For 8 crystals that contain lead, band gaps were computed using LDA in GPAW, and the results are collected below. The crystal structures were relaxed beforehand with PBEsol. Unlike the other columns, the mean atomic mass needs no calculation, only the formula.

| crystal | band gap (eV) | mean atomic mass (u) |
|---|---|---|
| ScNbPb2O6 (Amm2) | 2.634 | 64.83 |
| MoPbO4 (I4_1/a) | 2.452 | 61.19 |
| Ge2Pb5C3 (P3m1) | 0.000 | 121.73 |
| Pb11Bi (Pmm2) | 0.000 | 207.35 |
| WPb2 (P6_222) | 0.000 | 199.41 |
| CsPbBr3 (Amm2) | 1.541 | 115.96 |
| Cd5PbTeSe5 (Cm) | 0.991 | 107.64 |
| LaPt2GePb (Pmm2) | 0.000 | 161.78 |

Crystals with a higher mean atomic mass mostly have a smaller band gap, though not in every case. ScNbPb2O6 and MoPbO4 go against this: ScNbPb2O6 has the higher mean atomic mass (64.83 u against 61.19 u), yet its band gap is larger, 2.634 eV against 2.452 eV. Caution: being calculated does not mean a crystal can be made. Some in this list exist only on paper.